The values in the table below are the volume per atom, maximum zone-centre phonon frequency without LO shift and formation energy of 10 crystals that contain germanium, calculated with PET-MAD-S 1.6 using UPET. Unlike the other columns, the mean atomic mass was not calculated but simply taken from the formula.

| crystal | volume per atom (Å³) | max. phonon at Γ, no LO shift (cm⁻¹) | formation energy (eV/atom) | mean atomic mass (u) |
|---|---|---|---|---|
| NbSi2Ge2C (P3m1) | 15.62 | 754.46 | 0.30 | 51.1 |
| Si3Ge3C (Cm) | 17.99 | 681.69 | 0.22 | 44.9 |
| GeSn3Pb2 (Imm2) | 35.36 | 202.86 | 0.12 | 140.5 |
| Ge2SnN4 (Imma) | 11.03 | 800.61 | 0.05 | 45.7 |
| Si3GeC4 (Pmm2) | 10.74 | 842.42 | −0.17 | 25.6 |
| Ru2SiGe (P2_1) | 13.75 | 395.22 | −0.45 | 75.7 |
| Zr3TaSi3Ge (Pmm2) | 17.86 | 358.42 | −0.45 | 76.4 |
| PdPtGe2 (Pmn2_1) | 16.28 | 236.39 | −0.46 | 111.7 |
| Li2WGeSe6 (R3) | 22.14 | 277.24 | −0.54 | 74.4 |
| LaPt2SiGe (Pmm2) | 18.87 | 302.03 | −1.10 | 126.0 |

No crystal in the table has a volume per atom above that of GeSn3Pb2, which is 35.36 Å³, or below that of Si3GeC4, which is 10.74 Å³. The maximum zone-centre phonon frequency without LO shift and the volume per atom broadly run against each other here, so that a higher maximum zone-centre phonon frequency without LO shift usually comes with a smaller volume per atom. Not every pair fits, though. Si3Ge3C has a maximum zone-centre phonon frequency without LO shift of 681.69 cm⁻¹ and PdPtGe2 one of 236.39 cm⁻¹, so Si3Ge3C is the one with the higher maximum zone-centre phonon frequency without LO shift, and still its volume per atom of 17.99 Å³ is larger than the 16.28 Å³ of PdPtGe2.